This table covers 12 crystals that contain arsenic. The columns give volume per atom and formation energy, calculated with PBE in VASP.

| crystal | volume per atom (Å³) | formation energy (eV/atom) |
|---|---|---|
| Ga10As4PN5 (Pm) | 17.1 | −0.098 |
| AlCoCuAs (Pmn2_1) | 14.0 | −0.181 |
| VCo3Rh3As4 (P-6m2) | 14.1 | −0.276 |
| Ni4SiAs8 (I4_1/a) | 17.1 | −0.056 |
| GaIn3As2P2 (P-4m2) | 26.5 | −0.246 |
| MgSnAs2 (R3m) | 28.7 | −0.261 |
| MnAg7As4 (P-42m) | 21.0 | 0.125 |
| La2Be3As2P2 (Amm2) | 23.3 | −0.635 |
| Ta4Nb4As3P5 (Pm) | 16.6 | −0.846 |
| In2SbAs (C222) | 25.9 | 0.026 |
| GaB2Sb2As (P3m1) | 20.3 | 0.340 |
| Cd2AsCl (P3m1) | 31.3 | −0.399 |

Cd2AsCl has the largest volume per atom in the table, 31.3 Å³. The smallest volume per atom belongs to AlCoCuAs, with 14.0 Å³. Here the formation energy says little about the volume per atom. No clear trend is seen.

Whether all these crystals can be made is not shown by this kind of calculation. Some are known only on paper.